## Computed maximum zone-centre phonon frequency without LO shift and mean nearest-neighbour distance of crystals that contain gallium

We calculated the maximum zone-centre phonon frequency without LO shift and mean nearest-neighbour distance of 11 crystals that contain gallium with PBEsol, using the unnamed plane-wave code, and collected the results in the table below.

| crystal | structure | max. phonon at Γ, no LO shift (cm⁻¹) | mean nearest-neighbour distance (Å) |
|---|---|---|---|
| AlGaAu | half-Heusler | 232.0 | 2.61 |
| Ta2Ga3 | P4/m | 243.4 | 2.63 |
| HfTiGa2As2 | C2 | 264.9 | 2.67 |
| Al2Ga4SbAs5 | Pm | 367.2 | 2.46 |
| Al4GaSbAs4 | R3m | 369.0 | 2.47 |
| Ga2PN | P-4m2 | 492.6 | 2.10 |
| Sc2GaIn2N5 | R3m | 626.4 | 2.23 |
| Sc3GaN4 | C2/m | 641.9 | 2.18 |
| LuGaO3 | R-3 | 643.1 | 2.00 |
| Lu2GaInO6 | P-6m2 | 683.1 | 2.05 |
| ThGa2C | R-3m | 987.8 | 2.10 |

The data showed a general tendency for the mean nearest-neighbour distance to be smaller where the maximum zone-centre phonon frequency without LO shift was higher. The tendency did not hold for HfTiGa2As2 compared with AlGaAu: with a higher maximum zone-centre phonon frequency without LO shift (264.9 cm⁻¹ against 232.0 cm⁻¹), HfTiGa2As2 had a larger mean nearest-neighbour distance, 2.67 Å against 2.61 Å.